### Formation energy and elastic constant C44 in crystals that contain cerium

The table below lists the formation energy and elastic constant C44 of 10 crystals that contain cerium, all calculated with SevenNet-0 in SevenNet.

```
crystal     structure  formation energy (eV/atom)  C44 (GPa)
LaCeCd3Pb3      P-4m2                      -0.351      22.48
CeLuSn6        P4/mmm                      -0.449      12.00
CeNiAs       P6_3/mmc                      -1.057      33.97
Ce2ZrS6         P-3m1                      -1.640      26.63
Ce2TeS2         P-3m1                      -1.849      27.12
Ce2InO2        I4/mmm                      -2.450      37.44
Ce2AsO2        I4/mmm                      -2.716      17.69
Ce2YO3          P-3m1                      -2.905      80.69
Ce2GdO3         P-3m1                      -2.908      79.15
SrCeO3           P3m1                      -3.146      41.55
```

On the whole, the elastic constant C44 and the formation energy move in opposite directions: where the elastic constant C44 is higher, the formation energy is usually lower. The tendency does not hold everywhere. Compared with Ce2AsO2, CeNiAs has a higher elastic constant C44 (33.97 GPa against 17.69 GPa) but a higher formation energy (-1.057 eV/atom against -2.716 eV/atom). Of all the crystals in the table, LaCeCd3Pb3 has the highest formation energy, at -0.351 eV/atom, and SrCeO3 has the lowest, at -3.146 eV/atom.